In this example, GPAW and LDA were used to calculate the maximum atomic spin moment, density of states near the Fermi level and degree of spin polarisation near the Fermi level for 16 crystals that contain boron, and the results are collected in the table below. One detail to keep in mind is that the crystal structures were relaxed with PBEsol before these calculations were made. Keep in mind that the mean atomic mass needs no calculation of this kind, since the formula already fixes it.

| crystal | structure | max. spin moment of an atom (μB) | mean atomic mass (u) | DOS within 0.2 eV of the Fermi level (states/eV per atom) | degree of spin polarisation (%) |
|---|---|---|---|---|---|
| FeCo2NiB2 | Cm | 1.7 | 42 | 1.1 | 43 |
| Co2B | I4/mcm | 0.8 | 43 | 1.1 | 48 |
| FeCoNi2B2 | Fmm2 | 1.3 | 42 | 1.1 | 28 |
| Mn2GeB | Pmn2_1 | 1.5 | 48 | 0.9 | 5 |
| FeNiB | Ima2 | 1.6 | 42 | 0.8 | 34 |
| Mn2GaB | Pmn2_1 | 2.0 | 48 | 0.8 | 3 |
| FeNi3B2 | Fmm2 | 1.3 | 42 | 0.8 | 22 |
| FePtB | Ima2 | 2.1 | 87 | 0.8 | 46 |
| MnB | Pnma | 1.6 | 33 | 0.8 | 29 |
| MnCoPt2B2 | Cm | 2.6 | 88 | 0.8 | 21 |
| FeCoPt2B2 | Fmm2 | 2.1 | 88 | 0.8 | 43 |
| FeCoB2 | Pmc2_1 | 0.8 | 34 | 0.7 | 56 |
| AlFe2B2 | Cmmm | 1.0 | 32 | 0.6 | 8 |
| FeNiB2 | Amm2 | 0.7 | 34 | 0.5 | 4 |
| MnCo2NiB4 | Pm | 0.5 | 34 | 0.5 | 3 |
| MnCrB8 | P2/m | 0.3 | 19 | 0.3 | 27 |

Next, compare mean atomic mass and maximum atomic spin moment. In this table, a higher mean atomic mass usually goes along with a larger maximum atomic spin moment. Exceptions do occur, such as Co2B compared with MnB. With 43 u against 33 u, Co2B has the higher mean atomic mass, but its maximum atomic spin moment (0.8 μB) is smaller than that of MnB (1.6 μB).